## Crystals of space group I-4m2: band gap, density and Debye temperature

Below are the band gap, density and Debye temperature of 7 crystals of space group I-4m2. They were calculated with the unnamed code, using HISS.

| crystal | band gap (eV) | density (g/cm³) | elastic Debye temperature (K) |
|---|---|---|---|
| BaMgSi3 | 0.00 | 3.7 | 223.4 |
| Ti2SiGeO8 | 5.27 | 4.6 | 694.7 |
| SiGeSn2O8 | 5.17 | 6.0 | 594.3 |
| LuScV2O8 | 5.21 | 5.1 | 494.7 |
| BaMgGa3 | 0.00 | 5.2 | 308.3 |
| Be4CdTe5 | 2.73 | 5.3 | 293.3 |
| BaMgAl3 | 0.00 | 3.2 | 393.9 |

- At 694.7 K, Ti2SiGeO8 showed the highest Debye temperature of the table. BaMgSi3 showed the lowest Debye temperature, at 223.4 K.
- As a tendency, the band gap was larger for crystals with a higher Debye temperature.
- One exception was BaMgAl3: its Debye temperature was higher than that of Be4CdTe5 (393.9 K against 293.3 K), yet its band gap was smaller (0.00 eV against 2.73 eV).
- Of the entries, 3 contain oxygen. Their mean Debye temperature was 594.6 K, compared with 304.7 K for the others.